## Computed distance to the site's neighbours and change in volume per atom in gallium-doped crystals that contain oxygen

For 6 gallium-doped crystals that contain oxygen I calculated the distance to the site's neighbours and change in volume per atom with LDA, using the unnamed plane-wave code, and the following table sets out the results.

```
crystal	crystal structure	defect	mean distance to neighbours (Å)	change in volume (%)
Al2O3	R-3c	Ga-doped, cell of 40 atoms	1.9615	0.8
CoO	R-3m	Ga-doped, cell of 28 atoms	1.9696	1.8
TiO2	P4_2/mnm	Ga-doped, cell of 24 atoms	1.9607	0.0
ZrHfSi2O8	I-4m2	Ga-doped, cell of 48 atoms	1.7887	1.4
SrTiO3	cubic perovskite	Ga-doped, cell of 40 atoms	1.9495	0.0
Sr3CdIrO6	R-3c	Ga-doped, cell of 44 atoms	2.0135	-0.1
```

In this set, the distance to the site's neighbours and the change in volume per atom appear to vary independently of each other.